**Crystals of three elements: elastic constant C11, elastic constant C33, volume per atom and formation energy**

I ran MACE-MPA-0 calculations in MACE 0.3.16 for 16 crystals of three elements, and the table collects the resulting elastic constant C11, elastic constant C33, volume per atom and formation energy.

| crystal | structure | C11 (GPa) | C33 (GPa) | volume per atom (Å³) | formation energy (eV/atom) |
|---|---|---|---|---|---|
| Nb2SiN3 | P-3m1 | 489.63 | 506.7 | 10.12 | -0.71 |
| TaSi7C8 | R3m | 391.09 | 441.6 | 11.03 | -0.19 |
| Ti2AlN3 | P6_3mc | 295.03 | 235.0 | 11.47 | -1.39 |
| YGaN2 | R-3m | 244.18 | 275.2 | 12.18 | -0.79 |
| Zn3CdO4 | P-4m2 | 176.38 | 139.5 | 13.45 | -1.45 |
| La2Ga8Co | P4/mmm | 129.38 | 116.7 | 20.17 | -0.46 |
| Zr2HfS6 | I4/mmm | 119.59 | 169.9 | 20.38 | -1.28 |
| Ge3Sn5C4 | P3m1 | 108.66 | 83.1 | 19.40 | 0.54 |
| La2Be3As4 | P-6m2 | 103.56 | 119.5 | 24.46 | -0.60 |
| MgZn4S5 | I-4 | 96.71 | 87.9 | 20.77 | -0.93 |
| Al4GaSb5 | R3m | 91.92 | 97.7 | 29.89 | -0.17 |
| Al4InSb5 | R3m | 83.77 | 91.4 | 31.04 | -0.15 |
| ZnPbSe2 | R-3m | 70.24 | 92.0 | 24.08 | -0.46 |
| Li6In5Cd | P3m1 | 67.32 | 74.7 | 19.85 | -0.28 |
| BaLiP | P-62m | 43.29 | 77.9 | 25.61 | -0.84 |
| Na7Pt4Sb | R3 | 25.80 | 43.1 | 26.56 | -0.09 |

- Looking at the elastic constant C33, the range runs from 43.1 GPa for Na7Pt4Sb up to 506.7 GPa for Nb2SiN3.
- The elastic constant C33 and the elastic constant C11 broadly move together here. A higher elastic constant C33 usually means a higher elastic constant C11, though not in every case.
- Al4GaSb5 goes against this. Its elastic constant C33 is higher than that of Ge3Sn5C4 (97.7 GPa against 83.1 GPa), yet its elastic constant C11 is lower (91.92 GPa against 108.66 GPa).